Calculated band gaps of crystals that contain sulfur

The table holds band gaps for 6 crystals that contain sulfur. The values come from optB88-vdW calculations run in SIESTA 5.4.2. The crystal structures were relaxed beforehand with HSE06. The mean atomic mass is not a calculated result. It follows from the formula.

| crystal | structure | mean atomic mass (u) | band gap (eV) |
|---|---|---|---|
| CdCu2SnSe2S2 | Amm2 | 72.53 | 0.000 |
| CdCu2SnSe2S2 | Pc | 72.53 | 0.000 |
| CdCu2SnSe2S2 | C2 | 72.53 | 0.000 |
| Mg2ScCuS4 | Amm2 | 35.67 | 0.542 |
| Mg2ScCuS4 | Pmm2 | 35.67 | 0.736 |
| Mg2ScCuS4 | I-42m | 35.67 | 2.095 |

Crystals with a higher mean atomic mass mostly have a smaller band gap. The mean band gap is 0.000 eV among the 3 crystals that contain selenium and 1.124 eV among the rest.